**Elastic constant C13 and formation energy of crystals that contain hafnium**

Each row gives one of 10 crystals that contain hafnium, with the elastic constant C13 and formation energy calculated with MACE-MPA-0 in MACE.

```json
[
  {"crystal": "HfAu2PbO4 (P-3m1)", "C13 (GPa)": 99, "formation energy (eV/atom)": -1.43},
  {"crystal": "Hf2TaNbC4 (P4/mmm)", "C13 (GPa)": 138, "formation energy (eV/atom)": -0.84},
  {"crystal": "ZrHfV2N4 (P4/mmm)", "C13 (GPa)": 146, "formation energy (eV/atom)": -1.35},
  {"crystal": "HfTa2C3 (P-3m1)", "C13 (GPa)": 218, "formation energy (eV/atom)": -0.82},
  {"crystal": "HfCrCN (P4/mmm)", "C13 (GPa)": 72, "formation energy (eV/atom)": -0.81},
  {"crystal": "Hf5Al2C3 (R-3m)", "C13 (GPa)": 91, "formation energy (eV/atom)": -0.81},
  {"crystal": "HfCoB (P-62m)", "C13 (GPa)": 141, "formation energy (eV/atom)": -0.67},
  {"crystal": "Hf3Si3N8 (R3)", "C13 (GPa)": 102, "formation energy (eV/atom)": -1.18},
  {"crystal": "SrHf2SnO6 (P4/mmm)", "C13 (GPa)": 88, "formation energy (eV/atom)": -3.05},
  {"crystal": "ZrHf2WN4 (P3m1)", "C13 (GPa)": 157, "formation energy (eV/atom)": -1.35}
]
```

No clear link between the elastic constant C13 and the formation energy appears in these data.